**Mean nearest-neighbour distance and Debye temperature for a set of crystals of space group Aem2**

The following table gives the calculated mean nearest-neighbour distance and Debye temperature for each of 8 crystals of space group Aem2. All values were obtained with MACE-MPA-0 in MACE.

| crystal | mean nearest-neighbour distance (Å) | elastic Debye temperature (K) |
|---|---|---|
| ZnCdSn2Sb4 | 2.72 | 149 |
| CaCu2GeTe4 | 2.66 | 175 |
| ZnAg2SnS4 | 2.41 | 206 |
| CuInS2 | 2.36 | 255 |
| Zn2GaAgS4 | 2.35 | 288 |
| MgSnSeC | 2.26 | 299 |
| Mg2SiSnN4 | 1.88 | 577 |
| ScAlGaBN4 | 1.75 | 682 |

Arranged by Debye temperature, the crystals appear in the reverse of the order they have when arranged by mean nearest-neighbour distance. The mean nearest-neighbour distance is largest for ZnCdSn2Sb4, which reaches 2.72 Å, and smallest for ScAlGaBN4, which has 1.75 Å.